**Table: formation energy, volume per atom and minimum direct gap of crystals of space group P3m1**

The table below lists the formation energy, volume per atom and minimum direct gap of 15 crystals of space group P3m1, calculated with PBEsol in the unnamed plane-wave code. Unlike the other columns, the mean atomic mass was not calculated. It is fixed by the formula of each crystal.

| crystal | formation energy (eV/atom) | volume per atom (Å³) | mean atomic mass (u) | minimum direct gap (eV) |
|---|---|---|---|---|
| AlGa2InP4 | -0.371 | 21.5 | 50.6 | 1.0 |
| Si2SnCO8 | -1.881 | 17.5 | 26.2 | 2.7 |
| AgAuI2 | -0.188 | 32.9 | 139.7 | 0.2 |
| ZrSi3C4 | -0.079 | 11.7 | 27.9 | 0.5 |
| MgSiN2 | -0.921 | 10.9 | 20.1 | 1.6 |
| TiSi3O8 | -2.865 | 18.7 | 21.7 | 4.4 |
| ZrSiGe2O8 | -2.274 | 22.1 | 32.7 | 3.2 |
| Sc4InBAs6 | -0.443 | 23.6 | 62.9 | 0.3 |
| TiCdN2 | -0.654 | 11.9 | 47.1 | 0.7 |
| MgPb5Te3Se3 | -0.351 | 38.1 | 140.0 | 1.1 |
| YGaP2 | -0.563 | 25.1 | 55.1 | 1.1 |
| AlGaBN3 | -0.804 | 9.3 | 24.9 | 3.3 |
| Zn3HgS4 | -0.646 | 20.6 | 65.6 | 0.8 |
| Si3CO8 | -2.243 | 15.2 | 18.7 | 5.1 |
| Hf2SiPbO8 | -2.356 | 27.0 | 60.0 | 1.3 |

MgPb5Te3Se3 has the largest volume per atom in the table, at 38.1 Å³, whereas the smallest volume per atom belongs to AlGaBN3, at 9.3 Å³. If the crystals are compared in pairs, the one with the higher mean atomic mass usually also has the larger volume per atom. The trend does not hold everywhere. Compare ZrSi3C4 and TiSi3O8, with a mean atomic mass of 27.9 u and 21.7 u respectively. Although ZrSi3C4 has the higher mean atomic mass, its volume per atom of 11.7 Å³ is smaller than the 18.7 Å³ found for TiSi3O8. Another pair that breaks the pattern is AlGaBN3 and Si3CO8. Although AlGaBN3 has the higher mean atomic mass, at 24.9 u compared with 18.7 u, its volume per atom of 9.3 Å³ is smaller than that of Si3CO8, which is 15.2 Å³. Of the crystals in the table, 3 contain nitrogen. Their mean volume per atom is 10.7 Å³, whereas that of the rest is 22.8 Å³.